### The Young's modulus and transverse speed of sound of crystals that contain aluminium

This table gives 9 crystals that contain aluminium and their Young's modulus and transverse speed of sound. All values come from PET-OMAD-S calculations run in UPET.

```
crystal            Young's modulus (GPa)  transverse speed of sound (km/s)
Sc2AlInN4 (C2/m)                  300.43                               4.7
ZrTa3Al2C2 (P3m1)                 270.92                               3.3
TaAl3 (I4/mmm)                    202.63                               3.4
Nb3Al5 (Pmmm)                     198.91                               3.9
Al6CuRu2 (C2/m)                   145.05                               3.1
AlGaF6 (R-3)                      103.32                               3.6
AlCuAg2 (P4/mmm)                   97.50                               2.0
AlInCu2Te4 (I-4)                   54.15                               1.9
Al2HgTe4 (P-42m)                   38.13                               1.6
```

Most crystals with a higher Young's modulus also show a higher transverse speed of sound. ZrTa3Al2C2 and Nb3Al5 are an exception. ZrTa3Al2C2 has the higher Young's modulus (270.92 GPa against 198.91 GPa). Yet its transverse speed of sound is lower, at 3.3 km/s against 3.9 km/s.

Sc2AlInN4 has the highest transverse speed of sound in the table (4.7 km/s). The lowest belongs to Al2HgTe4 (1.6 km/s). Averaged over the 3 crystals that contain copper, the transverse speed of sound is 2.3 km/s. Averaged over the others, it is 3.4 km/s.